Calculated effective electron mass and density of 15 crystals of space group F-43m. Method LAK, program VASP.

| crystal | electron mass (mₑ) | density (g/cm³) |
|---|---|---|
| BaSrZrSnO6 | 0.46 | 6.106 |
| SiGeO4 | 0.51 | 2.426 |
| TaPbSbO6 | 0.35 | 8.058 |
| CsKSiF6 | 0.54 | 3.397 |
| NaSrHfNbO6 | 0.57 | 5.878 |
| GeSnO4 | 0.33 | 2.842 |
| SnSiO4 | 0.51 | 2.607 |
| SrTaSbO6 | 0.37 | 6.551 |
| CsRbPtI6 | 0.35 | 5.102 |
| NaLaHfTiO6 | 0.71 | 6.273 |
| KLaHfTiO6 | 0.72 | 6.364 |
| BaSrZrPbO6 | 0.37 | 6.687 |
| LiLaHfTiO6 | 0.71 | 6.100 |
| KSrZrNbO6 | 0.54 | 4.899 |
| BaSrZrTiO6 | 0.70 | 5.559 |

TaPbSbO6 tops the table in density with 8.058 g/cm³, and SiGeO4 comes last with 2.426 g/cm³. Here, knowing effective electron mass says little about density.

With one element replaced down its group (LiLaHfTiO6 6.100 g/cm³, NaLaHfTiO6 6.273 g/cm³, KLaHfTiO6 6.364 g/cm³), density goes up at each step. Crystals that contain silicon (3 of them) average 2.810 g/cm³ in density, against 5.868 g/cm³ for the others.